This table holds 10 crystals that contain nitrogen. For each one it gives the transverse speed of sound and shear modulus, as calculated with PET-OMat-S in UPET.

| crystal | structure | transverse speed of sound (km/s) | shear modulus (GPa) |
|---|---|---|---|
| NiN | zinc blende | 1.745 | 18 |
| In4SbP2N | P-4m2 | 2.139 | 24 |
| ZrHf2N2 | R3m | 3.084 | 106 |
| YScIn2N4 | C2 | 3.758 | 94 |
| Hf2TiV2N5 | Immm | 3.805 | 135 |
| Cr2WMoN4 | Fmm2 | 3.822 | 144 |
| Hf2TiCN2 | P-3m1 | 3.879 | 164 |
| ScAlGa2N4 | P-4m2 | 4.120 | 77 |
| HfNb2Mo3N6 | P-62m | 4.428 | 186 |
| ZrVN2 | Imm2 | 4.794 | 153 |

The shear modulus ranges from 18 GPa for NiN to 186 GPa for HfNb2Mo3N6. In most cases, a crystal with a higher transverse speed of sound also has a higher shear modulus. This is a tendency, not a law. Among the departures from this tendency is ScAlGa2N4. Its transverse speed of sound of 4.120 km/s exceeds the 3.805 km/s of Hf2TiV2N5, whereas its shear modulus (77 GPa) is lower than the 135 GPa found for Hf2TiV2N5. The mean shear modulus is 148 GPa for the 4 crystals that contain hafnium, and 85 GPa for the rest.